All values in the table were calculated with r2SCAN using GPAW 26.7.0. They cover the mean nearest-neighbour distance, effective electron mass and effective hole mass of 11 crystals that contain bismuth.

| crystal | structure | mean nearest-neighbour distance (Å) | electron mass (mₑ) | hole mass (mₑ) |
|---|---|---|---|---|
| CsNa2Bi | Heusler | 3.55 | 0.07 | 0.18 |
| Al2BiAs | P-4m2 | 2.56 | 0.08 | 0.13 |
| TlBiSe2 | R-3m | 3.04 | 0.13 | 0.15 |
| Bi2Sb2Te4SeS | Cm | 2.86 | 0.14 | 0.42 |
| BiSbTe2S | Cm | 2.82 | 0.15 | 0.47 |
| NaLi2Bi | Heusler | 3.02 | 0.26 | 0.17 |
| Li3Bi | Fm-3m | 2.91 | 0.33 | 0.24 |
| Sn2Bi2O7 | Fd-3m | 2.13 | 0.40 | 3.20 |
| CuBiNF | P3m1 | 2.03 | 0.77 | 2.47 |
| BiBr3 | P6_3/m | 2.92 | 0.94 | 0.84 |
| TiCoBi | half-Heusler | 2.59 | 1.95 | 0.61 |

A larger effective hole mass mostly goes with a larger effective electron mass. Sn2Bi2O7 has a larger effective hole mass than TiCoBi, 3.20 mₑ against 0.61 mₑ, but a smaller effective electron mass, 0.40 mₑ against 1.95 mₑ. This runs against the trend. The effective hole mass ranges from 0.13 mₑ for Al2BiAs to 3.20 mₑ for Sn2Bi2O7.